## Calculated band gap, lattice parameter a and density for crystals of space group P3m1 that contain sulfur

In this example, VASP 6.6.1 and PBEsol+U were used to calculate the band gap, lattice parameter a and density for 13 crystals of space group P3m1 that contain sulfur, and the results are collected in the table below. Unlike the other columns, the mean atomic mass comes from the formula alone, not from the calculations.

| crystal | band gap (eV) | mean atomic mass (u) | a (Å) | density (g/cm³) |
|---|---|---|---|---|
| Hg2SeS | 0.000 | 128.1 | 4.2517 | 7.803 |
| HgPbS2 | 0.616 | 118.0 | 4.1914 | 6.616 |
| ZnCdSeS | 0.670 | 72.2 | 3.9998 | 5.156 |
| ZnPbS2 | 0.691 | 84.2 | 3.8346 | 5.623 |
| ZnCd3Se2S2 | 0.797 | 78.1 | 4.1174 | 5.215 |
| MgCd3Se2S2 | 1.027 | 72.9 | 4.1958 | 4.657 |
| Pb2SeS | 1.053 | 131.4 | 5.0440 | 6.587 |
| MgPbS2 | 1.060 | 73.9 | 4.0818 | 4.423 |
| Zn5HgS6 | 1.124 | 60.0 | 3.7843 | 5.133 |
| Zn5CdS6 | 1.834 | 52.6 | 3.7823 | 4.522 |
| Mg3Zn3SeS5 | 2.080 | 42.4 | 3.9022 | 3.328 |
| Mg2SeS | 2.518 | 39.9 | 4.1007 | 2.729 |
| MgZn5S6 | 2.768 | 45.3 | 3.7666 | 3.958 |

As a general pattern, the mean atomic mass tends to be higher where the density is higher. Some crystals may not follow it. Not every pair follows it. Compare Zn5HgS6 and MgPbS2: the density of Zn5HgS6 is 5.133 g/cm³, that of MgPbS2 is 4.423 g/cm³, but for the mean atomic mass we find 60.0 u for Zn5HgS6 and 73.9 u for MgPbS2, so the mean atomic mass of Zn5HgS6 is lower. Compare the volumes per atom: 27.74 Å³ for MgPbS2 and 19.40 Å³ for Zn5HgS6. This explains why MgPbS2 is the less dense crystal even though its atoms are heavier, because density is mean atomic mass divided by volume per atom. Splitting the table into two groups helps. Those that contain magnesium, 5 crystals in all, average 3.819 g/cm³ in density, compared with 5.832 g/cm³ for the rest.